Calculated shear modulus and Fermi velocity of crystals of space group I4/mmm

For 15 crystals of space group I4/mmm I computed shear modulus and Fermi velocity at the r2SCAN level in VASP. The table gives the values.

```
crystal	shear modulus (GPa)	mean Fermi velocity (×10⁵ m/s)
Si	51.21	18.6
Cr2Al	111.41	3.1
V2Al	97.58	3.0
HfAl3	93.64	6.9
V2Sn	77.29	3.4
WGe2	155.93	4.7
V2Ga	92.12	2.9
TaAl3	115.93	3.4
V2In	91.66	3.8
HfH2	25.61	5.3
Cr2Ga	109.24	3.1
InAu2	12.94	12.0
Cd	11.55	14.4
AlCu2	49.93	11.1
Au2Sn	19.27	11.2
```

In most cases a higher Fermi velocity goes along with a lower shear modulus. An exception is WGe2: its Fermi velocity (4.7 ×10⁵ m/s) is higher than that of V2Ga (2.9 ×10⁵ m/s), yet its shear modulus (155.93 GPa) is higher than that of V2Ga (92.12 GPa).

I also find the tendency broken by Si and Au2Sn. The Fermi velocity of Si is higher, 18.6 ×10⁵ m/s compared with 11.2 ×10⁵ m/s, but its shear modulus of 51.21 GPa is higher than the 19.27 GPa of Au2Sn. The highest shear modulus in the table belongs to WGe2 (155.93 GPa), the lowest to Cd (11.55 GPa).